## Band gaps of crystals that contain tellurium

We calculated the band gaps of 11 crystals that contain tellurium with HSE06@PBE in GPAW, and the results are listed below. All calculations start from crystal structures relaxed with rev-vdW-DF2. The mean atomic mass is not a result of the calculations. It follows directly from the formula.

| crystal | structure | band gap (eV) | mean atomic mass (u) |
|---|---|---|---|
| As4Te3S3 | Cm | 0.763 | 77.9 |
| Ge5Sn3TeSe7 | Pm | 1.002 | 87.5 |
| Sn4TeSeS2 | Pm | 0.608 | 93.2 |
| Ge2SbAsTe5 | P3m1 | 0.394 | 108.9 |
| Ge2Pb2TeSe3 | Pm | 0.560 | 115.5 |
| MoTe2 | R3m | 1.118 | 117.0 |
| WMo3Te8 | Pmm2 | 1.122 | 124.4 |
| WTeSe | Pnnm | 1.252 | 130.1 |
| W2Te3Se | P-6m2 | 0.730 | 138.2 |
| Pb4TeSe2S | Cm | 0.961 | 143.3 |
| Pb4TeSe3 | P4mm | 0.394 | 149.2 |

The mean atomic mass of Ge2Pb2TeSe3, 115.5 u, is very close to that of MoTe2, 117.0 u. Their band gap is not: 0.560 eV for Ge2Pb2TeSe3 and 1.118 eV for MoTe2. Sorting by mean atomic mass leaves the band gap scattered without a clear pattern. Taking the 3 crystals that contain tungsten on their own, their band gap averages 1.035 eV. For the remaining crystals the mean is 0.725 eV.